The table lists the band gap, electron affinity and ionisation energy of 11 films that contain nitrogen, calculated with PBEsol in VASP. The crystal structures were relaxed beforehand with PBE, a different method from the one used for these values.

| crystal | crystal structure | film | band gap (eV) | electron affinity (eV) | ionisation energy (eV) |
|---|---|---|---|---|---|
| SiGeN2O(010) | Cc | 11.4 Å | 2.32 | 4.324 | 6.6 |
| Ge2N2O(010) | Cmc2_1 | 5.8 Å | 1.40 | 5.060 | 6.5 |
| Sn3N4(0001) | P6_3/m | 3.5 Å | 1.13 | 4.980 | 6.1 |
| ZnGeN2(010) | Pna2_1 | 16.2 Å | 1.50 | 4.536 | 6.0 |
| InN(11-20) | wurtzite | 7.2 Å | 0.52 | 4.909 | 5.4 |
| Al2PN(11-20) | P3m1 | 7.0 Å | 1.47 | 3.876 | 5.3 |
| ScAlN2(11-20) | P3m1 | 6.7 Å | 2.24 | 2.188 | 4.4 |
| Sc2AlN3(10-10) | P-3m1 | 13.4 Å | 0.84 | 3.130 | 4.0 |
| YAl3N4(100) | C2/m | 14.8 Å | 1.14 | 2.582 | 3.7 |
| YAlN2(11-20) | R3m | 5.1 Å | 0.96 | 2.655 | 3.6 |
| ScN(110) | rock salt | 9.6 Å | 0.42 | 3.032 | 3.4 |

At the top of the range of ionisation energy is SiGeN2O(010) with 6.6 eV. At the bottom is ScN(110) with 3.4 eV. In most cases, a crystal with a larger electron affinity also has a higher ionisation energy.

Compare ScN(110) with ScAlN2(11-20). The electron affinity of ScN(110) is larger (3.032 eV against 2.188 eV), while its ionisation energy is lower (3.4 eV against 4.4 eV). The 3 crystals that contain germanium have a mean ionisation energy of 6.4 eV. For the others, the mean is 4.5 eV.